### Summary of net spin moment per atom and formation energy across crystals that contain osmium

For 13 crystals that contain osmium, the table lists net spin moment per atom and formation energy. These are calculated values, obtained with PBE in VASP.

```
crystal      structure  net moment per atom (μB)  formation energy (eV/atom)
Sr2FeOsO6       P4/mmm                       0.5                       -1.88
Ca2AgOsO6        Fm-3m                       0.1                       -1.40
K2OsI5Br          I4mm                       0.2                       -0.74
V2OsB2          P4/mnc                       0.0                       -0.62
Y4Co6OsSn6       Im-3m                       0.0                       -0.32
Fe2OsSi2P10        P-1                       0.0                       -0.30
MnGaPtOs         F-43m                       1.0                       -0.17
La2CoOs2          Cmce                       0.0                       -0.09
La2Co3Os      P6_3/mmc                       0.0                       -0.05
Ni2OsSn7          Fmm2                       0.0                       -0.03
FeNi6Os           C2/m                       0.6                        0.02
ZrMnCrOs         I-4m2                       0.0                        0.06
MnOs4PC2        I4/mcm                       0.3                        0.37
```

As far as this table goes, knowing the formation energy of a crystal tells you little about its net spin moment per atom. Of all the crystals here, MnOs4PC2 has the highest formation energy (0.37 eV/atom) and Sr2FeOsO6 the lowest (-1.88 eV/atom).